## Calculated electron affinity and band gap for sheets that contain selenium

The table holds calculated electron affinity and band gap for 11 sheets that contain selenium. All runs used PBE in GPAW 26.7.0. I used structures that had already been relaxed with rev-vdW-DF2.

| crystal | form | electron affinity (eV) | band gap (eV) |
|---|---|---|---|
| PtSnP2Se6 | single layer | 4.16 | 0.99 |
| Ge2SeS | 4 layers | 3.57 | 1.11 |
| ZrSe2 | 4 layers | 5.30 | 0.18 |
| MoSe2 | 4 layers | 4.07 | 0.95 |
| B2SeC | 3 layers | 3.62 | 0.23 |
| WSe2 | parallel, Se over Se | 3.50 | 1.48 |
| SnSe | 4 layers | 3.59 | 0.68 |
| ZrSn2Se6 | 2 layers | 5.54 | 0.19 |
| GaSe | 3 layers | 4.10 | 1.25 |
| MnGeP2Se6 | 2 layers | 4.37 | 0.58 |
| Sb4Te3Se3 | 2 layers | 4.39 | 0.37 |

The largest band gap in the table belongs to WSe2, at 1.48 eV, and the smallest to ZrSe2, at 0.18 eV. The band gap and the electron affinity tend to move in opposite directions in this table. Compare PtSnP2Se6 with B2SeC: PtSnP2Se6 has the larger band gap (0.99 eV versus 0.23 eV), but an electron affinity (4.16 eV) that is larger than that of B2SeC (3.62 eV). I find another exception in GaSe and SnSe: GaSe has the larger band gap of the two (1.25 eV versus 0.68 eV) and still shows a larger electron affinity (4.10 eV versus 3.59 eV).